For 14 crystals of three elements we list here the net spin moments per atom, which were obtained from calculations with LDA, carried out in SIESTA. All structures had first been relaxed with PBEsol, and the present calculations were carried out on these relaxed structures. The mean atomic mass in the table is not a result of the calculations but follows directly from the chemical formula.

| crystal | net moment per atom (μB) | mean atomic mass (u) |
|---|---|---|
| ZnCr2O4 (I4_1/amd) | 0.000 | 33.34 |
| TiTaO4 (P-42_1m) | 0.056 | 48.80 |
| ZrRu2N3 (I4/mmm) | 0.151 | 55.90 |
| MnCoP4 (P2/m) | 0.057 | 39.63 |
| Ti2CrN3 (Immm) | 0.309 | 31.63 |
| ZrMnSi2 (Pmn2_1) | 0.240 | 50.58 |
| FeCoB2 (Amm2) | 0.165 | 34.10 |
| TiIn3O6 (R3) | 0.000 | 48.83 |
| VCo3N (Pm-3m) | 0.791 | 48.35 |
| ZrTiCu2 (Cm) | 0.000 | 66.55 |
| Mn2TeSe (R-3m) | 0.000 | 79.11 |
| MnFe6Co (Amm2) | 1.987 | 56.12 |
| Al2CoCu (P3m1) | 0.245 | 44.11 |
| Co4Ni5Cu3 (Pmm2) | 0.757 | 59.99 |

No clear connection between the mean atomic mass and the net spin moment per atom can be made out in this table. Grouping the crystals shows a mean net spin moment per atom of 0.667 μB for the 6 that contain cobalt, set against 0.095 μB for all the others. ZrRu2N3 and MnFe6Co have nearly the same mean atomic mass, 55.90 u and 56.12 u, but their net spin moments per atom differ clearly, at 0.151 μB and 1.987 μB.